Values for effective hole mass and band gap of 6 crystals of space group P3m1 come from PBE calculations run in FLEUR. The crystal structures used here were relaxed with PBEsol first. Mean atomic mass comes straight from the formula, not from the calculations.

```json
[
  {"crystal": "MgHgTe2", "mean atomic mass (u)": 120.02, "hole mass (mₑ)": 0.128, "band gap (eV)": 0.3},
  {"crystal": "Si3Ge", "mean atomic mass (u)": 39.22, "hole mass (mₑ)": 0.203, "band gap (eV)": 0.4},
  {"crystal": "Al3SbAs2", "mean atomic mass (u)": 58.76, "hole mass (mₑ)": 0.234, "band gap (eV)": 0.7},
  {"crystal": "Ga2BP3", "mean atomic mass (u)": 40.53, "hole mass (mₑ)": 0.246, "band gap (eV)": 0.9},
  {"crystal": "Pb2SeS", "mean atomic mass (u)": 131.36, "hole mass (mₑ)": 0.269, "band gap (eV)": 1.1},
  {"crystal": "SiC5", "mean atomic mass (u)": 14.69, "hole mass (mₑ)": 0.536, "band gap (eV)": 1.1}
]
```

Crystals with a larger effective hole mass mostly have a larger band gap too.